This table presents the Fermi velocity, density and density of states near the Fermi level of 14 crystals of space group I4/mmm. The values were computed with vdW-DF-C09 using SIESTA.

```
crystal  mean Fermi velocity (×10⁵ m/s)  density (g/cm³)  DOS within 0.2 eV of the Fermi level (states/eV per atom)
TiAl3                              4.64            3.385                                                        0.4
Al2Cu                             11.71            4.487                                                        0.3
Al2Mo                              3.02            5.426                                                        0.9
MgCu2                             10.54            6.133                                                        0.3
PdP2                               5.36            6.220                                                        0.5
HfAl3                              6.42            6.287                                                        0.3
Ti2Cd                              2.86            6.519                                                        0.6
TaAl3                              3.44            6.897                                                        0.2
In                                15.76            7.221                                                        0.4
PdAs2                              7.63            7.975                                                        0.4
PdBi2                              8.74           11.800                                                        0.4
PdPb2                              8.00           12.062                                                        0.6
Hf2Cu                              4.08           12.907                                                        0.5
Pt2Si                             10.84           14.854                                                        0.2
```

At the upper end of the range of densities stands Pt2Si with 14.854 g/cm³, and at the lower end TiAl3 with 3.385 g/cm³. Within this set, the Fermi velocity does not follow the density in any recognizable way. Averaged over the 5 crystals that contain aluminium, the density is 5.296 g/cm³. For the remaining crystals the average is 9.521 g/cm³. MgCu2 and PdP2 have nearly the same density, 6.133 g/cm³ and 6.220 g/cm³, yet their Fermi velocities differ clearly, at 10.54 ×10⁵ m/s and 5.36 ×10⁵ m/s.